The table below lists the effective electron mass, effective hole mass, lattice parameter a and minimum direct gap of 8 crystals of space group P-3m1. All values were calculated with vdW-DF-C09 in SIESTA 5.4.2.

| crystal | electron mass (mₑ) | hole mass (mₑ) | a (Å) | minimum direct gap (eV) |
|---|---|---|---|---|
| Ag2PbS2 | 0.1 | 1.036 | 4.218 | 0.4 |
| Sc2GeSb2Se7 | 0.3 | 0.728 | 3.949 | 0.5 |
| MgPb2TeSe2 | 0.2 | 0.211 | 4.264 | 0.9 |
| Lu2GaInO6 | 0.2 | 0.468 | 3.516 | 1.0 |
| Mg3P2 | 0.3 | 0.290 | 4.172 | 1.7 |
| Sc2Zn2S5 | 0.4 | 0.982 | 3.630 | 1.8 |
| Sc2GaInO6 | 0.3 | 0.640 | 3.380 | 2.0 |
| Al2GaInO6 | 0.3 | 1.399 | 3.185 | 2.6 |

Of the crystals in the table, Al2GaInO6 has the largest minimum direct gap, 2.6 eV, and Ag2PbS2 has the smallest, 0.4 eV. The table suggests an inverse connection between minimum direct gap and lattice parameter a. Crystals with a larger minimum direct gap usually show a smaller lattice parameter a. Not every crystal fits this picture. For MgPb2TeSe2 the minimum direct gap is 0.9 eV, which is larger than the 0.4 eV of Ag2PbS2, but for Ag2PbS2 the lattice parameter a is 4.218 Å, and that of MgPb2TeSe2, 4.264 Å, is larger. The 3 crystals that contain indium have a mean minimum direct gap of 1.9 eV, while the others have a mean of 1.1 eV.